### Point defects in crystals that contain arsenic: change in volume per atom and distance to the site's neighbours

The table below lists the change in volume per atom and distance to the site's neighbours of 6 point defects in crystals that contain arsenic. All values were calculated with LDA in VASP 6.6.1.

| crystal | crystal structure | defect | change in volume (%) | mean distance to neighbours (Å) |
|---|---|---|---|---|
| In2SbAs | P-4m2 | 25% Sn | 2.41 | 2.6681 |
| AlBAs2 | R3m | Si-doped, cell of 28 atoms | -0.87 | 1.9871 |
| Hf2Ru2AsP | P-6 | Pb-doped, cell of 36 atoms | 1.75 | 2.7834 |
| Al4AsP3 | Amm2 | 25% Pb | 8.59 | 2.6644 |
| Ga6AsP2N3 | P31m | 16.7% Zn | -1.78 | 2.1341 |
| GaIn7As8 | Pm | 7.14% Sn | 1.09 | 2.6337 |

Crystals with a larger distance to the site's neighbours tended to have a larger change in volume per atom as well. This did not hold for Pb-doped Hf2Ru2AsP and Al4AsP3 with 25% Pb. The distance to the site's neighbours of Pb-doped Hf2Ru2AsP was larger, 2.7834 Å against 2.6644 Å, yet its change in volume per atom was smaller, 1.75 % against 8.59 %. In2SbAs with 25% Sn and Al4AsP3 with 25% Pb had almost the same distance to the site's neighbours (2.6681 Å and 2.6644 Å), but their change in volume per atom differed clearly, at 2.41 % and 8.59 %. Al4AsP3 with 25% Pb had the largest change in volume per atom of all the crystals, 8.59 %, whereas the change in volume per atom of Ga6AsP2N3 with 16.7% Zn was the smallest, -1.78 %.